### Density, formation energy and lattice parameter a in a set of crystals of space group P6_3/mcm that contain silicon

Here I report calculated density, formation energy and lattice parameter a for 10 crystals of space group P6_3/mcm that contain silicon. All values come from PBEsol calculations carried out in GPAW 26.7.0.

| crystal | density (g/cm³) | formation energy (eV/atom) | a (Å) |
|---|---|---|---|
| Zr3W2Si3 | 9.05 | -0.71 | 7.668 |
| Hf3W2Si3 | 12.55 | -0.67 | 7.620 |
| Ti2Nb3Si3 | 6.22 | -0.73 | 7.469 |
| Zr3Ta2Si3 | 8.56 | -0.84 | 7.767 |
| Zr3Mo2Si3 | 6.86 | -0.79 | 7.673 |
| Y5Si3 | 4.61 | -0.77 | 8.372 |
| Nb3W2Si3 | 9.94 | -0.49 | 7.409 |
| Zr3Ti2Si3 | 5.52 | -0.92 | 7.735 |
| Hf3Ti2Si3 | 8.91 | -0.89 | 7.679 |
| Ti3W2Si3 | 8.28 | -0.63 | 7.357 |

Across the table, the lattice parameter a and the formation energy broadly move in opposite directions. An exception is found for Y5Si3 and Hf3Ti2Si3: the lattice parameter a of Y5Si3 is larger (8.372 Å against 7.679 Å), yet its formation energy is higher (-0.77 eV/atom against -0.89 eV/atom). For Zr3W2Si3 and Hf3Ti2Si3, the formation energies (-0.71 eV/atom and -0.89 eV/atom) differ clearly, although the lattice parameters a (7.668 Å and 7.679 Å) are nearly the same.